The table lists density, band gap and mean nearest-neighbour distance for 6 crystals that contain cadmium, calculated with PBE+D3+SOC in SIESTA 5.4.2.

```
crystal  structure  density (g/cm³)  band gap (eV)  mean nearest-neighbour distance (Å)
CdCl2       P6_3mc             4.04          3.529                                 2.67
CdBr2       P6_3mc             5.17          2.772                                 2.81
CdHgS2         R3m             6.27          0.414                                 2.53
HgCdTe2        R3m             6.90          0.000                                 2.81
HgCdSe2        R3m             6.89          0.000                                 2.64
CdI2        P6_3mc             5.59          1.938                                 3.02
```

The band gap falls steadily along CdCl2 3.529 eV, CdBr2 2.772 eV, CdI2 1.938 eV, a series in which one element moves down its group of the periodic table. In most pairs of crystals, the one with the higher density has the smaller band gap. Of the crystals in the table, 3 contain mercury. Their mean band gap is 0.138 eV, against 2.746 eV for the others.